# Computed maximum atomic spin moment, surface energy and density of states near the Fermi level of films with (0001) faces that contain cobalt

The following 9 films with (0001) faces that contain cobalt were calculated with PBE. The program was VASP. The table shows their maximum atomic spin moment, surface energy and density of states near the Fermi level.

```
crystal         crystal structure    film  max. spin moment of an atom (μB)  surface energy (J/m²)  DOS within 0.2 eV of the Fermi level (states/eV per atom)
FeCo2(0001)             CdI2 type  18.5 Å                               2.5                   2.21                                                        1.2
Co(0001)                 P6_3/mmc  18.2 Å                               1.7                   2.07                                                        0.9
Co3Ir(0001)              P6_3/mmc   6.2 Å                               1.6                   2.13                                                        1.3
CoCu2(0001)                 P-3m1  12.7 Å                               1.6                   1.39                                                        0.9
Fe3Co2(0001)                 R-3m  12.3 Å                               2.6                   2.56                                                        0.8
Co3W(0001)               P6_3/mmc   8.2 Å                               0.7                   2.72                                                        0.9
Fe4Co(0001)                  R-3m   8.2 Å                               2.8                   2.79                                                        1.0
Fe4CoNi2(0001)               R-3m  11.5 Å                               3.0                   2.08                                                        1.0
Co3Mo(0001)              P6_3/mmc   8.2 Å                               0.7                   2.62                                                        1.1
```

On average, the maximum atomic spin moment is 2.7 μB for the 4 crystals that contain iron, and 1.3 μB for the rest. Here the density of states near the Fermi level does not follow the maximum atomic spin moment in any clear way.